# Calculated gap between filled and empty levels and substitution energy for point defects in crystals that contain zirconium

Here are 10 point defects in crystals that contain zirconium. For each one the table gives the gap between filled and empty levels and substitution energy. These are calculated values, from PBE runs in CP2K.

```
crystal    crystal structure                      defect  gap between filled and empty levels (eV)  substitution energy (eV)
ZrHf2TiO8                I-4  Si-doped, cell of 48 atoms                                     3.325                      1.31
ZrPtSi                  Pnma  Cu-doped, cell of 24 atoms                                     0.000                      1.62
Zr2SiGeO8                I-4  Ta-doped, cell of 24 atoms                                     0.312                      3.21
Zr3Si3N8                  R3  Ge-doped, cell of 28 atoms                                     1.828                      1.86
Zr3HfO8                 Pmm2   Y-doped, cell of 48 atoms                                     0.000                      2.18
SrZrO3                  Imma  Hf-doped, cell of 30 atoms                                     3.598                     -0.73
ZrHfSi2O8              I-4m2  Ge-doped, cell of 36 atoms                                     4.596                      3.90
Ba2ZrTiO6              Fm-3m  Pb-doped, cell of 40 atoms                                     2.332                      4.10
ZrHfO4                  P2_1   Y-doped, cell of 24 atoms                                     0.000                      2.16
ZrGeTe                P4/nmm  Se-doped, cell of 24 atoms                                     0.000                     -0.49
```

The substitution energy says little about the gap between filled and empty levels here. The two do not follow each other in any clear way. Each defect carries no charge. The energies assume atoms are exchanged with the pure elements.